**Table of volume per atom and maximum zone-centre phonon frequency without LO shift for crystals of space group P-4m2**

This table holds calculated volume per atom and maximum zone-centre phonon frequency without LO shift for 17 crystals of space group P-4m2. The calculations used PET-OMat-S+D3(BJ) and were run in UPET. Mean atomic masses are taken from the formulas and are not calculated results.

```
crystal     volume per atom (Å³)  max. phonon at Γ, no LO shift (cm⁻¹)  mean atomic mass (u)
AlInBi2                   35.307                                275.95                 139.9
HgZnTe2                   31.502                                173.59                 130.3
AlGaBi2                   32.339                                295.86                 128.7
Hg4TeS3                   28.110                                248.57                 128.3
ZrTiCo2Bi2                18.555                                251.12                 112.5
AlGaIn2Sb4                31.880                                311.90                 101.7
Ga3InSb4                  30.299                                218.12                 101.4
CsMgAgSe2                 30.601                                258.18                  84.6
Cd4TeS3                   27.372                                273.01                  84.2
AlGaIn2As4                25.573                                353.45                  78.3
AlInAs2                   25.452                                348.02                  72.9
ZnHgCl4                   26.471                                278.26                  68.0
AlGaIn2P4                 22.734                                428.34                  56.3
AlInP2                    22.693                                418.91                  50.9
RbTiCuN2                  16.375                                536.54                  45.0
InAlN2                    12.842                                629.51                  42.5
Al4AsP3                   20.852                                468.01                  34.5
```

The maximum zone-centre phonon frequency without LO shift is highest for InAlN2 (629.51 cm⁻¹) and lowest for HgZnTe2 (173.59 cm⁻¹). The mean atomic mass and the maximum zone-centre phonon frequency without LO shift tend to move in opposite directions in this set. The tendency does not hold for AlInBi2 and Ga3InSb4. With 139.9 u against 101.4 u, AlInBi2 has the higher mean atomic mass, but its maximum zone-centre phonon frequency without LO shift, 275.95 cm⁻¹, is higher than that of Ga3InSb4, 218.12 cm⁻¹. The mean maximum zone-centre phonon frequency without LO shift is 231.72 cm⁻¹ for the 3 crystals that contain tellurium and 362.30 cm⁻¹ for all other crystals in the table. I note that some of these crystals exist only on paper, and the calculations do not tell whether they can be made.